Summary of volume per atom and density for elemental crystals

For 15 elemental crystals, the volume per atom and density were calculated in GPAW 26.7.0 with MS2, and the table collects the results.

| crystal | structure | volume per atom (Å³) | density (g/cm³) |
|---|---|---|---|
| Si | diamond | 20.09 | 2.3 |
| Si | P6_3/mmc | 20.09 | 2.3 |
| Al | P6_3/mmc | 16.32 | 2.7 |
| C | diamond | 5.60 | 3.6 |
| Ti | bcc | 17.16 | 4.6 |
| Ge | diamond | 22.84 | 5.3 |
| Sn | diamond | 34.61 | 5.7 |
| Ge | I4_1/amd | 18.15 | 6.6 |
| Te | Pm-3m | 30.76 | 6.9 |
| In | Pm-3m | 26.96 | 7.1 |
| Sn | I4_1/amd | 26.50 | 7.4 |
| Rh | P6_3/mmc | 13.69 | 12.5 |
| Ru | hcp | 13.36 | 12.6 |
| Ta | hcp | 18.07 | 16.6 |
| Ta | bcc | 17.64 | 17.0 |

Across the table, the volume per atom gave no clear indication of the density. The density follows from the mean atomic mass (in u) divided by the volume per atom (in Å³), times 1.6605 for g/cm³. The volume per atom of Ge (I4_1/amd) (18.15 Å³) was close to that of Ta (hcp) (18.07 Å³), yet their density differed clearly, 6.6 g/cm³ against 16.6 g/cm³.